**Calculated densities of states near the Fermi level of crystals of two elements**

The table lists the calculated densities of states near the Fermi level of 17 crystals of two elements, obtained with r2SCAN in Quantum ESPRESSO. Structural relaxation was carried out beforehand with PBEsol. The mean atomic mass is not computed but derived from the chemical formula.

| crystal | mean atomic mass (u) | DOS within 0.2 eV of the Fermi level (states/eV per atom) |
|---|---|---|
| PdRh3 (Cu3Au type) | 104 | 1.772 |
| AgPt3 (Cmmm) | 173 | 0.792 |
| CrP (zinc blende) | 41 | 0.345 |
| MoN (NiAs type) | 55 | 0.436 |
| CrP (Pnma) | 41 | 0.736 |
| CsC8 (P6/mmm) | 25 | 0.212 |
| MoSi2 (I4/mmm) | 51 | 0.072 |
| AlCo (CsCl type) | 43 | 0.357 |
| HfN (zinc blende) | 96 | 0.300 |
| HfC (rock salt) | 95 | 0.130 |
| MgBe3 (P-6m2) | 13 | 0.130 |
| Ti7V (P-6m2) | 48 | 1.109 |
| BP (NiAs type) | 21 | 0.251 |
| RuRe (P3m1) | 144 | 0.704 |
| NiRu5 (P-6m2) | 94 | 0.896 |
| ZrSi (Pnma) | 60 | 0.236 |
| LiC (zinc blende) | 9 | 1.095 |

Of all entries, PdRh3 has the highest density of states near the Fermi level and MoSi2 the lowest density of states near the Fermi level, with 1.772 states/eV per atom and 0.072 states/eV per atom. No clear relation between mean atomic mass and density of states near the Fermi level appears in these data. The mean atomic mass of HfC (95 u) is close to that of NiRu5 (94 u), whereas their density of states near the Fermi level differs clearly, at 0.130 states/eV per atom and 0.896 states/eV per atom.